Computed net spin moment per atom, volume per atom and density in crystals that contain titanium

Below are 6 crystals that contain titanium. Their net spin moment per atom, volume per atom and density come from HSE06 calculations run in the unnamed plane-wave code. The mean atomic mass is not a calculated result. It follows directly from the formula.

```
crystal,mean atomic mass (u),net moment per atom (μB),volume per atom (Å³),density (g/cm³)
Ti3Ag5 (Amm2),85,0.5,17.420,8.14
Ti2Al5Ag (Amm2),42,0.2,15.944,4.41
KBaTi2O6 (Fm-3m),37,0.1,12.334,4.96
TiAl5 (R32),30,0.2,16.115,3.14
TiCrSiC3 (P3m1),27,0.3,11.529,3.94
TiVO4 (P2_12_12_1),27,0.2,10.386,4.34
```

- The volume per atom is largest for Ti3Ag5 (17.420 Å³) and smallest for TiVO4 (10.386 Å³).
- Sorting by volume per atom roughly sorts by mean atomic mass as well, in the same direction.
- This does not hold for TiAl5 against Ti2Al5Ag. With 16.115 Å³ its volume per atom is larger than the 15.944 Å³ of Ti2Al5Ag, but its mean atomic mass is lower: 30 u compared with 42 u.